Density, minimum optical phonon frequency and volume per atom for a set of crystals that contain bromine

Below are 9 crystals that contain bromine with their density, minimum optical phonon frequency and volume per atom. The values come from LDA calculations run in GPAW.

```
crystal	density (g/cm³)	min. optical phonon at Γ (cm⁻¹)	volume per atom (Å³)
Cu2AsBr (R3m)	6.1	56.3	19.19
Y3C2Br (P-3m1)	5.6	-194.4	18.34
CsPbBr2F (P4/mmm)	5.4	-63.9	32.16
CsPbIBr2 (P4/mmm)	5.0	-36.4	41.23
CsPbBr2Cl (P4/mmm)	4.8	-46.2	36.90
CsSnI2Br (P4/mmm)	4.7	-35.0	41.59
TiBrCl (P4/nmm)	4.5	25.4	20.15
RbNaPb2Br6 (P4/mmm)	4.4	-86.1	38.08
Cs2Ge2Br3Cl3 (Cm)	4.3	35.7	29.33
```

The minimum optical phonon frequency ranges from −194.4 cm⁻¹ for Y3C2Br to 56.3 cm⁻¹ for Cu2AsBr. The density and the minimum optical phonon frequency show no clear relation in this table. Taken as a group, the 3 crystals that contain chlorine have a mean minimum optical phonon frequency of 5.0 cm⁻¹. The remaining crystals have a mean of −59.9 cm⁻¹. The table lists phonon frequencies. Any negative entry marks an imaginary frequency, and so a structure that is not stable in this form. Calculations of this kind do not show whether all of these crystals can be made. Some of them exist only on paper.